## Table of density of states near the Fermi level, formation energy and mean nearest-neighbour distance for crystals that contain molybdenum

The table lists the density of states near the Fermi level, formation energy and mean nearest-neighbour distance of 11 crystals that contain molybdenum. All values were calculated with PBEsol in VASP 6.6.1.

<table>
<tr><th>crystal</th><th>structure</th><th>DOS within 0.2 eV of the Fermi level (states/eV per atom)</th><th>formation energy (eV/atom)</th><th>mean nearest-neighbour distance (Å)</th></tr>
<tr><td>TiCuMo</td><td>half-Heusler</td><td>1.420</td><td>1.062</td><td>2.561</td></tr>
<tr><td>Ag4Mo</td><td>I4/m</td><td>0.590</td><td>0.494</td><td>2.831</td></tr>
<tr><td>TiMoSi</td><td>P3m1</td><td>0.630</td><td>-0.099</td><td>2.536</td></tr>
<tr><td>GaMo3</td><td>Pm-3n</td><td>0.448</td><td>-0.194</td><td>2.530</td></tr>
<tr><td>W3MoC4</td><td>Imm2</td><td>0.163</td><td>-0.233</td><td>2.187</td></tr>
<tr><td>NbMo2CN2</td><td>P-6m2</td><td>0.290</td><td>-0.768</td><td>2.179</td></tr>
<tr><td>TiMoN2</td><td>R-3m</td><td>0.533</td><td>-1.161</td><td>2.103</td></tr>
<tr><td>AuMo2BiO6</td><td>Pmm2</td><td>0.409</td><td>-1.366</td><td>2.053</td></tr>
<tr><td>Ba2TiMoS6</td><td>P-3m1</td><td>0.443</td><td>-1.484</td><td>2.604</td></tr>
<tr><td>MgMoO3</td><td>Cmcm</td><td>0.593</td><td>-2.181</td><td>2.038</td></tr>
<tr><td>BaSrMo2O6</td><td>Fm-3m</td><td>0.348</td><td>-2.523</td><td>2.160</td></tr>
</table>

Where the formation energy is higher, the mean nearest-neighbour distance is mostly larger too. W3MoC4 and Ba2TiMoS6 do not fit the tendency. The formation energy is -0.233 eV/atom for W3MoC4 and -1.484 eV/atom for Ba2TiMoS6. The mean nearest-neighbour distance is 2.187 Å for W3MoC4 and 2.604 Å for Ba2TiMoS6, so the mean nearest-neighbour distance of W3MoC4 is smaller. Of all entries, Ag4Mo shows the largest mean nearest-neighbour distance (2.831 Å). The smallest mean nearest-neighbour distance belongs to MgMoO3 (2.038 Å).